Calculated volume per atom and density for crystals that contain fluorine

Below are the volume per atom and density for 13 crystals that contain fluorine, calculated with PBE as implemented in VASP 6.6.1.

| crystal | structure | volume per atom (Å³) | density (g/cm³) |
|---|---|---|---|
| Tm2GeF2 | P-3m1 | 18.32 | 8.1 |
| TiBrF3 | I4/mcm | 18.80 | 3.3 |
| K3CoF6 | Fm-3m | 16.55 | 2.9 |
| NaBeF3 | Pmc2_1 | 15.01 | 2.0 |
| ScTa3F | P4/mmm | 16.96 | 11.9 |
| Ni2F | P4/nmm | 11.69 | 6.5 |
| MgBe2F4 | Cmme | 12.58 | 2.2 |
| Hf3F | Fm-3m | 19.82 | 11.6 |
| SiF7 | P-43m | 19.83 | 1.7 |
| ZrInF3 | P4mm | 17.10 | 5.1 |
| TaF | P4mm | 13.92 | 11.9 |
| CaTb2F2 | Fmmm | 28.46 | 4.6 |
| LiSnF3 | cubic perovskite | 20.21 | 3.0 |

There is no obvious connection between the density and the volume per atom across these crystals. Mean atomic mass divided by volume per atom gives the density. Working in u and Å³, the result is multiplied by 1.6605 to express it in g/cm³.